The table below lists the surface energy and mean nearest-neighbour distance of 12 films with (111) faces, calculated with MEAM in LAMMPS.

| crystal | crystal structure | film | surface energy (J/m²) | mean nearest-neighbour distance (Å) |
|---|---|---|---|---|
| MnNi3(111) | Cu3Au type | 4.0 Å | 1.6 | 2.466 |
| Ni(111) | fcc | 12.0 Å | 1.6 | 2.474 |
| Pd(111) | fcc | 4.5 Å | 1.4 | 2.722 |
| AlFe3(111) | Cu3Au type | 10.4 Å | 1.9 | 2.545 |
| Co(111) | fcc | 18.3 Å | 2.1 | 2.479 |
| Al3Co(111) | Cu3Au type | 13.0 Å | 1.1 | 2.621 |
| Fe3Pd(111) | Cu3Au type | 4.2 Å | 2.0 | 2.541 |
| Cu3Pd(111) | Cu3Au type | 6.4 Å | 1.3 | 2.522 |
| Fe3Pt(111) | Cu3Au type | 10.6 Å | 2.3 | 2.581 |
| Rh(111) | fcc | 19.7 Å | 2.6 | 2.687 |
| TiPd3(111) | Cu3Au type | 8.9 Å | 2.0 | 2.748 |
| FePd3(111) | Cu3Au type | 9.0 Å | 1.8 | 2.694 |

Reading down the mean nearest-neighbour distance column, the largest value is that of TiPd3(111), 2.748 Å, and the smallest value is that of MnNi3(111), 2.466 Å. The mean nearest-neighbour distance and the surface energy show no clear relation in this table. With mean nearest-neighbour distance values of 2.687 Å and 2.694 Å, Rh(111) and FePd3(111) are almost equal in this respect. Their surface energies, 2.6 J/m² and 1.8 J/m², differ clearly.